### Computed electron affinity, ionisation energy and minimum direct gap for films with (100) faces

The table lists the electron affinity, ionisation energy and minimum direct gap of 10 films with (100) faces, calculated with PBEsol in CP2K 2026.2. The geometries used here come from an earlier relaxation with HSE06.

\begin{tabular}{lrrrrr}
\hline
crystal & crystal structure & film & electron affinity (eV) & ionisation energy (eV) & minimum direct gap (eV) \\
\hline
Sr3SiO(100) & Pnma & 10.6 Å & 1.432 & 1.70 & 0.3 \\
Ba2Cu2O3(100) & C2/m & 6.5 Å & 1.762 & 3.37 & 1.8 \\
Zn2GeSnAs4(100) & I-4 & 11.5 Å & 4.343 & 4.86 & 0.6 \\
ZnCd4Te4Se(100) & I-4m2 & 4.5 Å & 3.507 & 5.37 & 1.9 \\
CdHg2Se2S(100) & Cmc2\_1 & 19.2 Å & 4.951 & 5.38 & 0.4 \\
Cd4HgTe4Se(100) & Imm2 & 4.5 Å & 3.430 & 5.40 & 2.0 \\
TaZn2N3(100) & Cmc2\_1 & 9.7 Å & 3.420 & 5.71 & 2.6 \\
SrAlGaSe4(100) & P4/nbm & 7.7 Å & 3.861 & 6.21 & 2.4 \\
TeO2(100) & P2\_12\_12\_1 & 6.4 Å & 3.795 & 6.36 & 2.6 \\
HfO2(100) & P2\_1/c & 15.1 Å & 3.725 & 7.48 & 3.8 \\
\hline
\end{tabular}

The values of ionisation energy span from 7.48 eV for HfO2(100) down to 1.70 eV for Sr3SiO(100). Most crystals with a higher ionisation energy also show a larger minimum direct gap. An exception appears when CdHg2Se2S(100) is compared with Ba2Cu2O3(100). With an ionisation energy of 5.38 eV against 3.37 eV, CdHg2Se2S(100) has the higher ionisation energy, while its minimum direct gap (0.4 eV) is smaller than that of Ba2Cu2O3(100) (1.8 eV). The ionisation energy is almost equal for ZnCd4Te4Se(100) and CdHg2Se2S(100), at 5.37 eV and 5.38 eV. Their minimum direct gaps differ clearly, at 1.9 eV and 0.4 eV.